Table below has 8 crystals that contain sulfur. Columns: density, formation energy and volume per atom. All values calculated with PBE in GPAW. Densities here are likely slightly too low. PBE usually gives volumes slightly larger than measured.

\begin{tabular}{lrrr}
\hline
crystal & density (g/cm³) & formation energy (eV/atom) & volume per atom (Å³) \\
\hline
In6Te2C3S (Cm) & 5.746 & 0.38 & 24.375 \\
Fe4Te7S (R3) & 8.081 & -0.14 & 19.669 \\
In2Cu2Te3S (C2) & 5.613 & -0.32 & 28.532 \\
Pt2Te2SeS (Pm) & 9.262 & -0.35 & 22.603 \\
ZnCd3Se2S2 (P3m1) & 4.951 & -0.65 & 26.190 \\
ZnGa2S4 (Ama2) & 3.614 & -0.72 & 21.860 \\
Na2S (P6\_3/mmc) & 2.078 & -0.98 & 20.786 \\
Y4Sb2S3 (P-6m2) & 4.661 & -1.56 & 27.525 \\
\hline
\end{tabular}

Largest value of volume per atom is for In2Cu2Te3S (28.532 Å³). Smallest is for Fe4Te7S (19.669 Å³). Volume per atom and formation energy do not follow each other here in any clear way.